This table holds 7 crystals that contain magnesium. Its columns give the minimum direct gap, formation energy and effective electron mass. All values came from AM05 calculations in VASP.

| crystal | minimum direct gap (eV) | formation energy (eV/atom) | electron mass (mₑ) |
|---|---|---|---|
| Mg2Ag2CS (P4mm) | 0.42 | 0.1810 | 0.14 |
| Na2Mg2CS (P4mm) | 0.88 | −0.1539 | 0.18 |
| SrMgSe2 (P4/mmm) | 0.91 | −1.4742 | 0.12 |
| Mg6TeSeS4 (P3m1) | 1.27 | −1.1870 | 0.24 |
| MgCd2Se2S (Imm2) | 1.28 | −0.8018 | 0.14 |
| MgPbS2 (R-3m) | 1.36 | −0.8773 | 0.30 |
| MgS (rock salt) | 3.73 | −1.3840 | 0.34 |

We saw a tendency in the table. Where the minimum direct gap was larger, the effective electron mass was mostly larger too. Compare SrMgSe2 with Mg2Ag2CS. The minimum direct gap of SrMgSe2 was 0.91 eV, that of Mg2Ag2CS was 0.42 eV. The effective electron mass came to 0.12 mₑ and 0.14 mₑ. So the effective electron mass of SrMgSe2 was smaller, against the tendency. Mg6TeSeS4 and MgCd2Se2S had nearly the same minimum direct gap, 1.27 eV and 1.28 eV. Their effective electron mass differed clearly: 0.24 mₑ against 0.14 mₑ.

Whether each crystal can be made was not settled by these calculations. Some are paper crystals only.